**Point defects in crystals that contain oxygen and their defect formation energy and maximum shift of a host atom**

The table below lists defect formation energy and maximum shift of a host atom for 9 point defects in crystals that contain oxygen. All values are calculated, using PET-OMat-S in UPET.

| crystal | crystal structure | defect | defect formation energy (eV) | max. shift of a host atom (Å) |
|---|---|---|---|---|
| Al2O3 | R-3c | H interstitial, cell of 41 atoms | 3.57 | 0.1 |
| ZrO2 | I4_1/amd | O vacancy, cell of 29 atoms | 1.09 | 0.1 |
| ScGa3O6 | R3 | Ga-on-Sc antisite, cell of 40 atoms | 4.17 | 0.1 |
| IrO2 | rutile | Ir vacancy, cell of 23 atoms | 2.63 | 0.1 |
| CdO | rock salt | H interstitial, cell of 33 atoms | 0.45 | 0.2 |
| AlGa2InO6 | R3 | In-on-Al antisite, cell of 40 atoms | 4.13 | 0.2 |
| Zr3HfO8 | Amm2 | Zr vacancy (site 2 of 2), cell of 23 atoms | 16.13 | 0.2 |
| Ga2O3 | C2/m | O vacancy (site 1 of 3), cell of 29 atoms | 0.80 | 0.3 |
| La2O3 | P-3m1 | La interstitial, −1% biaxial strain in the (0001) plane, cell of 31 atoms | 5.61 | 0.3 |

I see no clear link between maximum shift of a host atom and defect formation energy in this table. The H interstitial in CdO has the lowest defect formation energy here, 0.45 eV. At the other end is the Zr vacancy in Zr3HfO8, with 16.13 eV.